Young's modulus, elastic constant C33 and elastic constant C44 of crystals of space group P3m1 from calculation

For 18 crystals of space group P3m1, we calculated the Young's modulus, elastic constant C33 and elastic constant C44 with MACE-MPA-0, using MACE 0.3.16. The results are given below.

```
crystal        Young's modulus (GPa)  C33 (GPa)  C44 (GPa)
TaCrWN3                          318      511.2      90.36
NiRhRu2                          350      422.3     108.66
TaCrWP3                          270      344.9     146.63
Ti3V3Al2C4                       315      334.2     133.23
TaVMo                            170      332.8      95.25
FeNi2Ir3Si3                      109      250.5      29.33
Hf2SnPb3O9                       167      205.7      54.24
TiAlN2                           186      195.5      69.97
TiNb2SiC4                        124      179.0      46.54
LaGdTeO2                         110      155.0      52.05
AlIn2P2N                          89      145.5      26.02
Cu4SeS3                           54      116.1      17.27
MgZn2HgS4                         57      109.7      17.08
Zn6TeSe4S                         63      107.6      20.17
Al8Bi3Sb3P2                       55       95.5      20.52
Mg8Hg4TeSe4S7                     39       74.1      12.85
Mg6TeS5                           42       72.6      14.23
CuAgSnBi                          43       71.8      21.86
```

Crystals with a higher elastic constant C33 tend to have a higher Young's modulus as well. FeNi2Ir3Si3 departs from this trend. Its elastic constant C33 is higher than that of TiAlN2 (250.5 GPa against 195.5 GPa), yet its Young's modulus is lower (109 GPa against 186 GPa). The comparison of Cu4SeS3 with Zn6TeSe4S gives another counterexample. Of the two, Cu4SeS3 has the higher elastic constant C33, 116.1 GPa against 107.6 GPa. Its Young's modulus, however, is lower than that of Zn6TeSe4S, 54 GPa against 63 GPa.